Calculated Fermi velocity and longitudinal speed of sound for crystals that contain palladium

Below are Fermi velocity and longitudinal speed of sound of 7 crystals that contain palladium. None of the values is measured. They were computed in GPAW 26.7.0 with r2SCAN.

| crystal | mean Fermi velocity (×10⁵ m/s) | longitudinal speed of sound (km/s) |
|---|---|---|
| FePd3 (Cu3Au type) | 4.026 | 5.1 |
| LuPd3 (Cu3Au type) | 4.509 | 4.4 |
| YPd3 (Cu3Au type) | 5.311 | 4.7 |
| Sc2ZnPd (Heusler) | 5.344 | 5.1 |
| LiPd2Si (Heusler) | 8.135 | 5.2 |
| Au3Pd (Cu3Au type) | 9.069 | 3.4 |
| Mg2Pd (antifluorite) | 10.522 | 4.6 |

The longitudinal speed of sound and the Fermi velocity show no clear relation in this table. The highest Fermi velocity belongs to Mg2Pd, at 10.522 ×10⁵ m/s. The lowest belongs to FePd3, at 4.026 ×10⁵ m/s.